Calculated band gap and electronic permittivity of crystals of space group I4mm that contain oxygen

Using VASP 6.6.1 at the PBEsol level, we calculated the band gap and electronic permittivity of 6 crystals of space group I4mm that contain oxygen. The table summarizes the results.

| crystal | band gap (eV) | electronic relative permittivity |
|---|---|---|
| Ti2SnPbO6 | 1.06 | 6.92 |
| BaTiPbO4 | 1.56 | 6.61 |
| BaSrTiO4 | 1.89 | 5.17 |
| MgTi2PbO6 | 2.02 | 5.40 |
| HfSnPb2O6 | 2.36 | 5.98 |
| RbYTiO4 | 2.45 | 4.09 |

A higher electronic permittivity mostly goes with a smaller band gap. The trend does not hold for HfSnPb2O6 and BaSrTiO4. Although the electronic permittivity of HfSnPb2O6 is higher (5.98 versus 5.17), its band gap, 2.36 eV, is larger than that of BaSrTiO4, 1.89 eV. RbYTiO4 has the largest band gap in the table at 2.45 eV, while Ti2SnPbO6 has the smallest at 1.06 eV. Measured band gaps are typically larger than those obtained with PBEsol.